### Computed values of defect formation energy and maximum shift of a host atom for tantalum vacancies

The table below lists the defect formation energy and maximum shift of a host atom of 9 tantalum vacancies, as calculated with r2SCAN in the unnamed code.

```json
[
  {"crystal": "TaSi2", "crystal structure": "P6_222", "defect": "Ta vacancy, cell of 26 atoms", "defect formation energy (eV)": 3.703, "max. shift of a host atom (Å)": 0.17},
  {"crystal": "SrTa2O6", "crystal structure": "P4/mmm", "defect": "Ta vacancy, cell of 35 atoms", "defect formation energy (eV)": 16.006, "max. shift of a host atom (Å)": 1.52},
  {"crystal": "Ta3NbC4", "crystal structure": "Cmmm", "defect": "Ta vacancy (site 1 of 2), cell of 31 atoms", "defect formation energy (eV)": 3.974, "max. shift of a host atom (Å)": 0.10},
  {"crystal": "Ta2NbN3", "crystal structure": "R32", "defect": "Ta vacancy, cell of 23 atoms", "defect formation energy (eV)": 3.728, "max. shift of a host atom (Å)": 0.12},
  {"crystal": "TaWSe4", "crystal structure": "–", "defect": "Ta vacancy, sheet, cell of 35 atoms", "defect formation energy (eV)": 5.619, "max. shift of a host atom (Å)": 0.17},
  {"crystal": "Ta3NbN4", "crystal structure": "Cmm2", "defect": "Ta vacancy (site 1 of 2), cell of 31 atoms", "defect formation energy (eV)": 3.785, "max. shift of a host atom (Å)": 0.14},
  {"crystal": "Ta4As3P", "crystal structure": "C2", "defect": "Ta vacancy (site 2 of 3), cell of 31 atoms", "defect formation energy (eV)": 3.386, "max. shift of a host atom (Å)": 0.11},
  {"crystal": "BaSrTa2O6", "crystal structure": "P4/mmm", "defect": "Ta vacancy, cell of 29 atoms", "defect formation energy (eV)": 0.321, "max. shift of a host atom (Å)": 0.36},
  {"crystal": "TaTeS", "crystal structure": "F-43m", "defect": "Ta vacancy, cell of 23 atoms", "defect formation energy (eV)": 2.066, "max. shift of a host atom (Å)": 0.55}
]
```

In these data the defect formation energy shows no consistent dependence on the maximum shift of a host atom. The maximum shift of a host atom ranges from 0.10 Å for the Ta vacancy in Ta3NbC4 to 1.52 Å for the Ta vacancy in SrTa2O6. Each defect is taken to be neutral, and its energy is for atoms exchanged with the pure elements.